Lattice parameter b, Fermi velocity, maximum atomic spin moment and lattice parameter a of crystals of space group Pmmm

This table gives calculated values of the lattice parameter b, Fermi velocity, maximum atomic spin moment and lattice parameter a for 7 crystals of space group Pmmm. All calculations were carried out with WC in SIESTA.

```
crystal,b (Å),mean Fermi velocity (×10⁵ m/s),max. spin moment of an atom (μB),a (Å)
FePd3,3.7428,3.931,3.2,2.72
FeCoNiPt,3.6167,3.657,2.9,3.59
FeCoNiPd,3.5915,3.500,2.9,3.58
FeCo3,3.4803,3.151,2.5,2.48
FeNi3,3.4854,2.740,2.7,2.47
MnFeCoNi,3.4730,2.595,1.8,3.47
Ni3Pt,3.5186,2.335,0.7,2.61
```

At the top of the range for maximum atomic spin moment is FePd3, with 3.2 μB. At the bottom is Ni3Pt, with 0.7 μB. As the Fermi velocity becomes higher, the maximum atomic spin moment mostly becomes larger too, with some exceptions. The trend does not hold everywhere. Compare FeCo3 and FeNi3, with a Fermi velocity of 3.151 ×10⁵ m/s and 2.740 ×10⁵ m/s respectively. Although FeCo3 has the higher Fermi velocity, its maximum atomic spin moment of 2.5 μB is smaller than the 2.7 μB found for FeNi3.